Using CP2K 2026.2 at the PBE level, I obtained the band gap and effective hole mass of 8 crystals that contain oxygen, as listed below. I took the crystal structures from earlier relaxations with PBEsol. The mean atomic mass is not a result of my calculations. It follows directly from the formula.

| crystal | mean atomic mass (u) | band gap (eV) | hole mass (mₑ) |
|---|---|---|---|
| Hf3SnO8 (Fmm2) | 65 | 3.8 | 1.485 |
| Li5SbO (F-43m) | 25 | 0.8 | 0.257 |
| Zr2HfSnSe2O6 (Fmm2) | 61 | 1.3 | 0.727 |
| Hf3SnO8 (Amm2) | 65 | 3.0 | 1.486 |
| NbNO (P2_1/c) | 41 | 1.6 | 1.224 |
| MgZn4Cd3O8 (P3m1) | 47 | 0.5 | 0.338 |
| AlGaB2O6 (R-3) | 21 | 5.0 | 1.368 |
| Ba3HfTi2O9 (Cm) | 55 | 2.2 | 1.175 |

Crystals with a larger effective hole mass mostly have a larger band gap as well. The tendency does not hold for Hf3SnO8 (Amm2) and AlGaB2O6: although the effective hole mass of Hf3SnO8 (Amm2) (1.486 mₑ) is larger than that of AlGaB2O6 (1.368 mₑ), the band gap of Hf3SnO8 (Amm2) (3.0 eV) is smaller than that of AlGaB2O6 (5.0 eV). The effective hole mass is largest for Hf3SnO8 (Amm2), with 1.486 mₑ, and smallest for Li5SbO, with 0.257 mₑ.